Each row of the table is one of 9 crystals that contain phosphorus, and the columns give its elastic constant C13, elastic constant C33 and mean nearest-neighbour distance. The numbers were calculated in SIESTA with PW91.

| crystal | structure | C13 (GPa) | C33 (GPa) | mean nearest-neighbour distance (Å) |
|---|---|---|---|---|
| BP | wurtzite | 23.22 | 434.04 | 1.98 |
| AlP | wurtzite | 38.76 | 168.95 | 2.39 |
| GaP | wurtzite | 31.33 | 174.75 | 2.40 |
| In2SbP | R3m | 25.75 | 88.19 | 2.67 |
| Al3P2N | I-4m2 | 75.83 | 130.19 | 2.19 |
| KMgP | P4/nmm | 17.17 | 43.83 | 2.92 |
| MgSiP2 | I-42d | 57.97 | 76.94 | 2.35 |
| InP | wurtzite | 32.27 | 120.15 | 2.59 |
| GaBP2 | R3m | 43.23 | 256.24 | 2.12 |

KMgP has the largest mean nearest-neighbour distance in the table, at 2.92 Å. The smallest mean nearest-neighbour distance belongs to BP, at 1.98 Å. As a rule, the mean nearest-neighbour distance is smaller where the elastic constant C33 is higher. This is a tendency, not a strict law. GaP and Al3P2N are an example where the tendency fails: the elastic constant C33 of GaP is higher (174.75 GPa against 130.19 GPa), and still its mean nearest-neighbour distance, 2.40 Å, is larger than the 2.19 Å found for Al3P2N. Down one group of the periodic table, with everything else unchanged, the mean nearest-neighbour distance rises step by step: BP 1.98 Å, AlP 2.39 Å, GaP 2.40 Å, InP 2.59 Å.